This report covers 9 films that contain silicon. Their work function, density of states near the Fermi level, surface energy and mean nearest-neighbour distance were obtained from PBEsol calculations carried out with Quantum ESPRESSO.

| crystal | crystal structure | film | work function (eV) | DOS within 0.2 eV of the Fermi level (states/eV per atom) | surface energy (J/m²) | mean nearest-neighbour distance (Å) |
|---|---|---|---|---|---|---|
| TiNbSi2(010) | Immm | 8.9 Å | 3.9 | 0.65 | 1.51 | 2.5689 |
| TiSi(010) | Cmmm | 8.3 Å | 3.6 | 0.84 | 1.40 | 2.6168 |
| CoNiSiGe(110) | Pmm2 | 4.4 Å | 4.9 | 0.84 | 1.29 | 2.3295 |
| LaIr2Si2(100) | P4/nmm | 8.4 Å | 4.1 | 0.52 | 1.72 | 2.5295 |
| WSiC2(010) | Pmn2_1 | 6.6 Å | 4.5 | 1.01 | 3.05 | 1.8996 |
| BaSi2(11-20) | P6/mmm | 4.1 Å | 3.3 | 0.39 | 0.67 | 2.6824 |
| PdPtSi(010) | Amm2 | 3.7 Å | 4.9 | 0.48 | 2.01 | 2.3406 |
| Si3C(11-20) | P3m1 | 10.1 Å | 4.7 | 0.18 | 0.63 | 1.9952 |
| CoNiSi(010) | Pnma | 3.6 Å | 4.7 | 1.43 | 2.48 | 2.3010 |

WSiC2(010) has the highest surface energy in the table, at 3.05 J/m², and Si3C(11-20) has the lowest surface energy, at 0.63 J/m². If you compare two crystals from the table, the one with the higher density of states near the Fermi level usually also has the higher surface energy. An example that breaks the trend is CoNiSiGe(110), which has a higher density of states near the Fermi level than PdPtSi(010) (0.84 states/eV per atom and 0.48 states/eV per atom) but a surface energy that is lower (1.29 J/m² and 2.01 J/m²).